For this exercise I calculated the density and volume per atom of 7 crystals of two elements with PET-MAD-S 1.6, running UPET 0.3.1, and collected the results in the table below. Only the mean atomic mass is not a calculated result here. The formula determines it.

| crystal | structure | density (g/cm³) | volume per atom (Å³) | mean atomic mass (u) |
|---|---|---|---|---|
| SiO2 | P6_322 | 2.13 | 15.6 | 20 |
| Si2C | P3m1 | 2.96 | 12.7 | 23 |
| Ti3Al | P6_3/mmc | 4.25 | 16.7 | 43 |
| Si3Ge2 | R-3m | 3.61 | 21.1 | 46 |
| Ba3Sn2 | P4_32_12 | 5.44 | 39.6 | 130 |
| RhIr | Pmmm | 17.49 | 14.0 | 148 |
| AuBi4 | Ccce | 11.46 | 29.9 | 207 |

The highest density in the table belongs to RhIr (17.49 g/cm³), the lowest to SiO2 (2.13 g/cm³). I see a tendency for density and mean atomic mass to go up together, with some exceptions.

Compare Ti3Al with Si3Ge2: with density values of 4.25 g/cm³ and 3.61 g/cm³, the density of Ti3Al is higher. Its mean atomic mass, however, is lower, at 43 u against 46 u. I find Si3Ge2 less dense than Ti3Al, although its atoms are heavier. The explanation is the volume per atom, 21.1 Å³ for Si3Ge2 and 16.7 Å³ for Ti3Al. With density being mass over volume per atom, nothing else is needed. Averaged over the 3 crystals that contain silicon, the density is 2.90 g/cm³, against 9.66 g/cm³ for the rest.